The table lists the band gaps of 14 crystals that contain scandium, which we calculate with BLYP in Quantum ESPRESSO 7.5. Before these calculations, the crystal structures are relaxed with PBE. The mean atomic mass is fixed by the formula and needs no calculation.

| crystal | band gap (eV) | mean atomic mass (u) |
|---|---|---|
| Sc2TlBi3 (P-6m2) | 0.00 | 153.5 |
| Sc2AlBi3 (P-6m2) | 0.00 | 124.0 |
| ScZn3InO6 (R3m) | 1.39 | 41.1 |
| ScAlGaN3 (Imm2) | 1.76 | 30.6 |
| ScGa2InO6 (R3) | 2.62 | 39.5 |
| Sc2AlBiO6 (R3) | 2.69 | 42.2 |
| ScInBi2O6 (R3) | 3.01 | 67.4 |
| ScAl2InO6 (R3) | 3.43 | 31.0 |
| Y2ScInO6 (R3) | 3.81 | 43.4 |
| La2ScInO6 (R3) | 4.05 | 53.4 |
| LaSc2AlO6 (R3) | 4.28 | 35.2 |
| YScSi2O7 (C2/m) | 4.55 | 27.5 |
| ScAlO3 (Pnma) | 4.62 | 24.0 |
| ScAlO3 (R3c) | 4.72 | 24.0 |

Crystals with a higher mean atomic mass tend to have a smaller band gap, although the trend is not strict. The tendency does not hold for La2ScInO6 and ScAlGaN3. With a mean atomic mass of 53.4 u, La2ScInO6 exceeds ScAlGaN3 (30.6 u) in this respect, but its band gap of 4.05 eV is larger than that of ScAlGaN3, which is 1.76 eV.